Below are the maximum zone-centre phonon frequency without LO shift, mean nearest-neighbour distance and minimum optical phonon frequency of 16 crystals that contain tellurium, each obtained from a Stillinger-Weber calculation in LAMMPS.

\begin{tabular}{lrrrr}
\hline
crystal & structure & max. phonon at Γ, no LO shift (cm⁻¹) & mean nearest-neighbour distance (Å) & min. optical phonon at Γ (cm⁻¹) \\
\hline
Zn6TeSe3S2 & Cm & 436.62 & 2.4181 & 72 \\
Zn2TeSe & Pm & 318.79 & 2.5097 & 61 \\
Cd6TeSe3S2 & Pm & 359.81 & 2.5826 & 59 \\
Hg2TeSe & P-4m2 & 205.28 & 2.6857 & 58 \\
Zn5TeSe3S & Imm2 & 428.53 & 2.4574 & 57 \\
Hg6TeS5 & C2 & 344.54 & 2.5586 & 57 \\
Hg6TeSe3S2 & C2 & 333.78 & 2.5870 & 53 \\
Zn4Hg2Te4SeS & C2 & 396.01 & 2.5503 & 51 \\
Zn3Cd2TeSe4 & Imm2 & 322.64 & 2.5318 & 50 \\
HgCdTe2 & R3m & 197.96 & 2.7993 & 45 \\
Cd4HgTe4Se & Imm2 & 223.67 & 2.7333 & 43 \\
ZnHg3Te4 & Cm & 253.95 & 2.7204 & 40 \\
HgTe & wurtzite & 170.78 & 2.7972 & 38 \\
Zn2Hg3Te4Se & Imm2 & 269.44 & 2.6414 & 36 \\
ZnCd2Hg2Te5 & Imm2 & 256.34 & 2.7565 & 32 \\
Cd5Te4Se & R3m & 233.99 & 2.7442 & 31 \\
\hline
\end{tabular}

- In most cases, the maximum zone-centre phonon frequency without LO shift is lower where the mean nearest-neighbour distance is larger.
- Cd6TeSe3S2 has a larger mean nearest-neighbour distance than Zn2TeSe (2.5826 Å against 2.5097 Å). Its maximum zone-centre phonon frequency without LO shift is nevertheless higher: 359.81 cm⁻¹ against 318.79 cm⁻¹.
- Zn6TeSe3S2 sits at the bottom in mean nearest-neighbour distance with 2.4181 Å. HgCdTe2 sits at the top with 2.7993 Å.